### Band gap and electron affinity of films that contain beryllium, calculated values

The following table reports calculated band gap and electron affinity for 12 films that contain beryllium. The calculations were made with PBEsol, and the unnamed code was used throughout.

| crystal | crystal structure | film | band gap (eV) | electron affinity (eV) |
|---|---|---|---|---|
| BeO(110) | P4_2/mnm | 14.7 Å | 5.494 | 1.69 |
| Be4CdSe2S3(11-20) | R3m | 3.6 Å | 3.209 | 3.15 |
| Zn4BeTe2Se3(100) | Imm2 | 4.0 Å | 2.089 | 3.26 |
| BeTe(110) | zinc blende | 17.8 Å | 1.477 | 3.73 |
| MgBe2As2(11-20) | P-3m1 | 7.5 Å | 1.062 | 3.78 |
| BeCdHgSe3(11-20) | P3m1 | 4.1 Å | 2.010 | 3.90 |
| Be2CdHgS4(11-20) | P3m1 | 5.6 Å | 2.053 | 3.96 |
| BeAg2SnSe4(100) | I-4 | 8.8 Å | 0.794 | 4.05 |
| Be5Sn5Sb4P6(110) | – | 10 Å, Sb at the surface | 0.432 | 4.21 |
| ZnBeGeSnP4(100) | I-4 | 8.1 Å | 0.679 | 4.30 |
| BeSnAs2(110) | I-42d | 4.0 Å | 0.685 | 4.44 |
| BeSnP2(110) | I-42d | 9.5 Å | 0.389 | 4.86 |

A tendency is apparent: the electron affinity is mostly smaller in those crystals where the band gap is larger. Compare Be2CdHgS4(11-20) and BeTe(110): the band gap is larger for Be2CdHgS4(11-20) (2.053 eV against 1.477 eV), whereas the electron affinity of Be2CdHgS4(11-20) is larger (3.96 eV against 3.73 eV). This does not follow the tendency. Taking separately the 5 crystals that contain tin, one obtains a mean band gap of 0.596 eV. The remaining crystals give 2.485 eV. The band gap ranges from 0.389 eV for BeSnP2(110) to 5.494 eV for BeO(110).